## Calculated density and volume per atom of crystals of space group R-3m

Calculated density and volume per atom are given for 12 crystals of space group R-3m. The calculations used CHGNet 0.3.0+D3(BJ) and were run in the chgnet package. Unlike the other columns, the mean atomic mass is obtained from the formula and not computed.

\begin{tabular}{lrrr}
\hline
crystal & density (g/cm³) & volume per atom (Å³) & mean atomic mass (u) \\
\hline
LiAlO2 & 3.4 & 8.027 & 16.5 \\
Li4TaCo3O8 & 5.9 & 9.098 & 32.1 \\
MgZnO2 & 5.3 & 9.609 & 30.4 \\
KNaF2 & 2.6 & 15.679 & 25.0 \\
RbNaF2 & 3.6 & 17.051 & 36.6 \\
GaS & 4.1 & 20.737 & 50.9 \\
AgBiS2 & 7.4 & 21.328 & 95.2 \\
Sr2NCl & 4.1 & 22.550 & 56.2 \\
CdCl2 & 3.9 & 25.877 & 61.1 \\
MgIn2Se4 & 5.1 & 26.606 & 81.4 \\
Bi2Te2Se & 7.9 & 31.729 & 150.4 \\
Bi2Te3 & 7.9 & 33.515 & 160.2 \\
\hline
\end{tabular}

The mean density is 7.7 g/cm³ over the 3 crystals that contain bismuth and 4.2 g/cm³ over all other entries. In general, the mean atomic mass is higher where the density is higher. The relation is a tendency, not a rule. Li4TaCo3O8 and CdCl2 do not follow this tendency. Li4TaCo3O8 has the higher density (5.9 g/cm³ against 3.9 g/cm³), but its mean atomic mass (32.1 u) is lower than that of CdCl2 (61.1 u). The lower density of CdCl2 compared with Li4TaCo3O8 comes from the volume per atom: 25.877 Å³ for CdCl2, 9.098 Å³ for Li4TaCo3O8. This more than offsets the heavier atoms of CdCl2.